**Computed Fermi velocity and density of states near the Fermi level of crystals of space group Pmmm**

The table gives Fermi velocity and density of states near the Fermi level of 6 crystals of space group Pmmm. These are calculated values, obtained with r2SCAN in the unnamed code. The crystal structures were relaxed beforehand with PBE.

| crystal | mean Fermi velocity (×10⁵ m/s) | DOS within 0.2 eV of the Fermi level (states/eV per atom) |
|---|---|---|
| Ni2PdPt | 2.95 | 1.161 |
| CoNiPdPt | 3.38 | 0.952 |
| FeCoPd2 | 4.01 | 0.692 |
| CoAgPdPt | 4.66 | 0.698 |
| MnCoNiPd | 4.71 | 0.521 |
| Zn2NiPd | 8.41 | 0.263 |

The trend is negative. Crystals whose Fermi velocity is higher usually show a lower density of states near the Fermi level. The trend fails for CoAgPdPt and FeCoPd2. Of the two, CoAgPdPt has the higher Fermi velocity, at 4.66 ×10⁵ m/s against 4.01 ×10⁵ m/s. Yet its density of states near the Fermi level of 0.698 states/eV per atom is higher than the 0.692 states/eV per atom of FeCoPd2. The Fermi velocity of Zn2NiPd is the highest in the set (8.41 ×10⁵ m/s). The Fermi velocity of Ni2PdPt is the lowest (2.95 ×10⁵ m/s).